For 15 point defects in crystals that contain nitrogen we calculated the maximum atomic spin moment and gap between filled and empty levels with HSEsol, using VASP. The results are collected in the table below. Before these calculations, all structures had been relaxed with PBEsol.

```
crystal     crystal structure                                                             defect  max. spin moment of an atom (μB)  gap between filled and empty levels (eV)
BN                          –                                  Ge-doped, sheet, cell of 32 atoms                              0.37                                      1.79
Al4GaInN6                P3m1                                          C-doped, cell of 36 atoms                              0.28                                      0.00
Ba3BiN               P6_3/mmc                                                           16.7% Al                              0.16                                      0.33
Mg2GeSnN4                  Pc                                                             25% Cu                              0.66                                      1.75
SiGe2Sn3N8                 Pm                                         Al-doped, cell of 28 atoms                              0.20                                      0.00
Si3Ge3N8                   Pm                         Ge vacancy (site 3 of 3), cell of 27 atoms                              0.79                                      0.00
MgSiN2                    R3m                                                            12.5% C                              0.40                                      0.00
La3Al3N2O6                 Cm                         Al vacancy (4-fold site), cell of 27 atoms                              0.90                                      0.22
TaNO                   P2_1/c                                          C-doped, cell of 24 atoms                              0.28                                      0.87
Sn3N4                   Fd-3m                                         In-doped, cell of 28 atoms                              0.12                                      0.00
Si2GeN4                    Cc                                         Sb-doped, cell of 28 atoms                              0.20                                      0.83
AlGa2N3                  Immm                                         Ti-doped, cell of 30 atoms                              0.87                                      1.09
GaAl3N4                 P-42m  Pb-doped, −3% biaxial strain in the (001) plane, cell of 32 atoms                              0.15                                      0.66
SiGe5N8                    Pm                         Ge vacancy (site 4 of 5), cell of 27 atoms                              0.80                                      0.00
Ge3N4                  P6_3/m                                       Ge vacancy, cell of 27 atoms                              0.80                                      0.00
```

Comparing the gap between filled and empty levels column with the maximum atomic spin moment column, we find no clear pattern between the two.